Calculated elastic constant C33, c-axis phonon-limited resistivity at 300 K, density of states near the Fermi level and electron–phonon coupling constant of crystals of space group P-6m2 that contain nitrogen

The data set covers 14 crystals of space group P-6m2 that contain nitrogen. Their elastic constant C33, c-axis phonon-limited resistivity at 300 K, density of states near the Fermi level and electron–phonon coupling constant are computed values, from PBEsol calculations run in the unnamed plane-wave code.

```
crystal    C33 (GPa)  c-axis phonon-limited resistivity at 300 K (μΩ cm)  DOS within 0.2 eV of the Fermi level (states/eV per atom)  electron–phonon coupling λ
TiNb2CN2      786.43                                                43.4                                                       0.67                       0.621
Zr3MoN4       504.15                                                92.5                                                       0.56                       1.634
Nb4VC2N3      795.63                                               361.1                                                       0.49                       0.403
VWN2          854.97                                                11.1                                                       0.47                       0.403
Ti4AlSiN2     327.34                                                46.6                                                       0.45                       0.315
ZrMo3N4       545.09                                               520.4                                                       0.44                       0.902
Zr2Ta2VN5     766.44                                               117.8                                                       0.40                       0.356
Zr2TaNbN4     593.54                                                16.8                                                       0.37                       0.430
Zr2HfTaN4     568.45                                                11.6                                                       0.36                       0.448
V3MoN4        917.43                                                 7.7                                                       0.32                       0.130
NbW2CN2       857.66                                                15.6                                                       0.29                       0.330
Zr3HfN4       549.90                                                 7.4                                                       0.28                       0.353
HfTaNb2N4     653.43                                                59.9                                                       0.18                       0.211
TaWCN         843.92                                               108.3                                                       0.18                       0.173
```

As a rule, though not without exception, a higher density of states near the Fermi level is accompanied by a larger electron–phonon coupling constant in this set. The trend does not hold for Ti4AlSiN2 and Zr2HfTaN4. Although Ti4AlSiN2 has the higher density of states near the Fermi level of the two (0.45 states/eV per atom versus 0.36 states/eV per atom), its electron–phonon coupling constant of 0.315 is smaller than that of Zr2HfTaN4 (0.448). Of the crystals in the table, 3 contain hafnium. Their mean density of states near the Fermi level is 0.27 states/eV per atom, whereas the others average 0.42 states/eV per atom.